## Calculated values: surface energy and mean nearest-neighbour distance of films with (11-20) faces

The table lists the calculated surface energy and mean nearest-neighbour distance of 9 films with (11-20) faces, obtained with MACE-MPA-0 in MACE 0.3.16.

<table>
<tr><th>crystal</th><th>crystal structure</th><th>film</th><th>surface energy (J/m²)</th><th>mean nearest-neighbour distance (Å)</th></tr>
<tr><td>TaNbAl2Fe4(11-20)</td><td>R-3m</td><td>10.4 Å</td><td>2.15</td><td>2.520</td></tr>
<tr><td>Ti3Al2Mo(11-20)</td><td>P-3m1</td><td>8.9 Å</td><td>1.85</td><td>2.669</td></tr>
<tr><td>ZrSiC2(11-20)</td><td>P6_3mc</td><td>4.9 Å</td><td>0.99</td><td>1.832</td></tr>
<tr><td>MgZnO2(11-20)</td><td>P-6m2</td><td>3.5 Å</td><td>0.98</td><td>1.956</td></tr>
<tr><td>Y3C2I(11-20)</td><td>P-3m1</td><td>3.7 Å</td><td>0.87</td><td>2.425</td></tr>
<tr><td>Al3Sb2As(11-20)</td><td>P3m1</td><td>6.4 Å</td><td>0.49</td><td>2.549</td></tr>
<tr><td>ZnCd2SeS2(11-20)</td><td>P3m1</td><td>6.2 Å</td><td>0.29</td><td>2.451</td></tr>
<tr><td>FeSe(11-20)</td><td>NiAs type</td><td>7.7 Å</td><td>0.19</td><td>2.463</td></tr>
<tr><td>CdSnTe3(11-20)</td><td>R3m</td><td>4.4 Å</td><td>0.01</td><td>2.881</td></tr>
</table>

The surface energy and the mean nearest-neighbour distance show no clear relation in this table. The mean nearest-neighbour distance is largest for CdSnTe3(11-20) (2.881 Å) and smallest for ZrSiC2(11-20) (1.832 Å).